Computed ionisation energy, minimum direct gap and electron affinity in films with (11-20) faces

The following table gives the ionisation energy, minimum direct gap and electron affinity of 16 films with (11-20) faces. Every value in it was calculated with HSEsol in VASP 6.6.1. The geometries used here come from an earlier relaxation with PBEsol, which is a different method.

| crystal | crystal structure | film | ionisation energy (eV) | minimum direct gap (eV) | electron affinity (eV) |
|---|---|---|---|---|---|
| KBrO3(11-20) | R3m | 14.8 Å | 7.5 | 5.331 | 2.2 |
| ScZnAlO4(11-20) | R3m | 6.5 Å | 6.5 | 4.183 | 2.4 |
| LuCuS2(11-20) | P3m1 | 7.6 Å | 5.5 | 2.856 | 2.7 |
| Al2PN(11-20) | P3m1 | 3.5 Å | 6.4 | 3.670 | 2.9 |
| Pb5Te4Se(11-20) | R-3m | 4.5 Å | 5.1 | 1.633 | 3.5 |
| GaCuO2(11-20) | P6_3/mmc | 5.9 Å | 5.9 | 2.230 | 3.6 |
| AlBSbAs(11-20) | R3m | 3.8 Å | 5.8 | 1.999 | 3.8 |
| Ga3SbAsP(11-20) | P3m1 | 8.1 Å | 5.3 | 1.886 | 3.9 |
| ZnHgSeS(11-20) | P3m1 | 6.0 Å | 6.4 | 2.467 | 3.9 |
| In4AsP3(11-20) | – | 10 Å, As at the surface | 5.5 | 1.656 | 4.0 |
| CdHg2Te3(11-20) | P3m1 | 9.2 Å | 5.5 | 1.455 | 4.1 |
| ZnHgS2(11-20) | – | 8 Å, S at the surface | 6.5 | 2.344 | 4.2 |
| Al5As2P3(11-20) | R3m | 7.9 Å | 6.1 | 2.137 | 4.2 |
| CdHgTeSe(11-20) | P3m1 | 8.9 Å | 6.0 | 1.713 | 4.3 |
| Ga2AsP(11-20) | R3m | 5.9 Å | 5.6 | 1.100 | 4.8 |
| GaAlSb2(11-20) | R3m | 6.5 Å | 5.1 | 0.607 | 4.8 |

If I compare two crystals from the table, the one with the larger minimum direct gap more often than not has the higher ionisation energy. Not every pair fits. For LuCuS2(11-20) and CdHgTeSe(11-20) the minimum direct gap is 2.856 eV and 1.713 eV, the ionisation energy 5.5 eV and 6.0 eV, so LuCuS2(11-20) has the lower ionisation energy in spite of its larger minimum direct gap. At one end of the range in minimum direct gap stands KBrO3(11-20) with 5.331 eV, at the other GaAlSb2(11-20) with 0.607 eV. Among the 3 crystals that contain oxygen, the minimum direct gap averages 3.915 eV. Among the others it averages 1.963 eV.